# Calculated minimum direct gap and density of crystals of three elements

The table lists minimum direct gap and density for 10 crystals of three elements, calculated with PBEsol in VASP 6.6.1. Mean atomic mass comes from the formula, not from the calculations.

```
crystal   structure  minimum direct gap (eV)  mean atomic mass (u)  density (g/cm³)
MgZn5O6        P3m1                     0.93                    37             5.22
Zr4GeO10     I4/mmm                     0.55                    40             6.26
ZnMoN2     P6_3/mmc                     1.54                    47             8.12
GaInS3         C2/m                     0.29                    56             4.44
Mg4TeSe3       P3m1                     1.59                    58             3.44
CsPd2O3        R-3m                     0.67                    66             5.93
Ba2PbO4        Pbam                     1.61                    78             7.38
Rb2SnAs2       Ibam                     1.03                    88             4.06
TiHg2Se4        I-4                     1.07                   109             6.83
Bi3Se4Br       C2/m                     0.96                   128             7.57
```

Here density says little about minimum direct gap.